We calculated the distance to the site's neighbours and maximum gap near the Fermi level of 15 point defects in crystals that contain silicon with HSE06 in the unnamed code, and the table collects the results.

```
crystal	crystal structure	defect	mean distance to neighbours (Å)	max. gap near the Fermi level (eV)
Y2Si2O7	P2_1/m	Ge-doped, cell of 44 atoms	1.74	6.743
Ni2SiO4	spinel	Fe-doped, cell of 28 atoms	2.10	3.035
BaSi2	Pnma	Mg-doped, cell of 24 atoms	2.68	0.813
SiSn6O8	F-43m	Pb-doped, cell of 30 atoms	2.22	2.123
Ca3SiO	Imma	P-doped, cell of 40 atoms	3.35	0.646
SiC2N4	Pn-3m	Ge-doped, cell of 56 atoms	1.62	4.060
WSi2	P6_222	Sn-doped, cell of 27 atoms	2.70	0.326
Cu2SiS3	Cmc2_1	Ag-doped, cell of 36 atoms	2.51	2.509
ZnCu2SiS4	Pmn2_1	Cd-doped, cell of 32 atoms	2.53	2.561
SiN2	Pa-3	Cl-doped, cell of 48 atoms	2.07	2.856
ZrSiO4	I4_1/amd	B-doped, cell of 48 atoms	1.47	4.997
Si2N2O	Cmc2_1	W-doped, cell of 60 atoms	1.94	2.718
Si2CN4	Aea2	Ge-doped, cell of 28 atoms	1.64	4.316
Si	Cmcm	Co-doped, cell of 60 atoms	2.34	0.546
MgSiN2	Pna2_1	6.25% Sb	2.38	1.517
```

The distance to the site's neighbours ranges from 1.47 Å for B-doped ZrSiO4 to 3.35 Å for P-doped Ca3SiO. The distance to the site's neighbours and the maximum gap near the Fermi level tend to move in opposite directions: a larger distance to the site's neighbours usually means a smaller maximum gap near the Fermi level. For Cd-doped ZnCu2SiS4 and Co-doped Si, the distance to the site's neighbours is 2.53 Å and 2.34 Å, and the maximum gap near the Fermi level is 2.561 eV and 0.546 eV. Here the crystal with the larger distance to the site's neighbours has the larger maximum gap near the Fermi level, against the tendency.